## Results for point defects in crystals that contain oxygen: maximum gap near the Fermi level and maximum atomic spin moment

Using SIESTA 5.4.2 at the PBE+U level, the maximum gap near the Fermi level and maximum atomic spin moment were computed for 14 point defects in crystals that contain oxygen, and the table below reports them. These calculations start from structures relaxed in a preceding step with PBE.

| crystal | crystal structure | defect | max. gap near the Fermi level (eV) | max. spin moment of an atom (μB) |
|---|---|---|---|---|
| BiVO4 | I4_1/amd | Bi vacancy, cell of 35 atoms | 2.8 | 0.4 |
| BaSrTi2O6 | R3m | Ti vacancy (site 1 of 2), cell of 29 atoms | 2.2 | 0.8 |
| KLiNb2O6 | R3 | Ti-doped, cell of 30 atoms | 3.9 | 0.2 |
| Mn3Zn2O8 | P6_3mc | Ag-doped, cell of 26 atoms | 0.6 | 3.1 |
| K2TaNbO6 | Fm-3m | Ru-doped, cell of 40 atoms | 0.5 | 1.7 |
| Ni3SO6 | R3 | N-doped, cell of 40 atoms | 0.8 | 1.7 |
| ZnBeO2 | I-42d | Au-doped, cell of 32 atoms | 1.4 | 0.3 |
| K3NaCr2O8 | P-3m1 | O vacancy (site 2 of 2), cell of 27 atoms | 1.7 | 2.1 |
| ScInCu2O4 | P2/m | O interstitial, cell of 33 atoms | 0.6 | 0.4 |
| NaTi2BiO6 | C2/m | N-doped, cell of 30 atoms | 2.5 | 0.3 |
| MgNiO2 | R-3m | O vacancy, cell of 27 atoms | 0.6 | 1.7 |
| V2Zn3O8 | Cmce | Ga-doped, cell of 26 atoms | 2.5 | 0.4 |
| NaLiNb2O6 | R3 | 25% Ti | 2.9 | 0.2 |
| ZrTi2Pb3O9 | P4mm | Fe-doped, cell of 30 atoms | 1.1 | 3.5 |

The largest maximum gap near the Fermi level in this set belongs to Ti-doped KLiNb2O6 (3.9 eV), and the smallest maximum gap near the Fermi level belongs to Ru-doped K2TaNbO6 (0.5 eV). The two properties tend to move in opposite directions: where the maximum gap near the Fermi level is larger, the maximum atomic spin moment is usually smaller.

The tendency does not hold for the O vacancy in K3NaCr2O8 and the O interstitial in ScInCu2O4. Here the crystal with the larger maximum gap near the Fermi level is the O vacancy in K3NaCr2O8 (1.7 eV against 0.6 eV), but the maximum atomic spin moment of the O vacancy in K3NaCr2O8 (2.1 μB) is larger than that of the O interstitial in ScInCu2O4 (0.4 μB). Another case that does not follow the tendency involves Fe-doped ZrTi2Pb3O9 and Ru-doped K2TaNbO6. The maximum gap near the Fermi level of Fe-doped ZrTi2Pb3O9 is larger (1.1 eV against 0.5 eV), but its maximum atomic spin moment of 3.5 μB is larger than that of Ru-doped K2TaNbO6, which is 1.7 μB.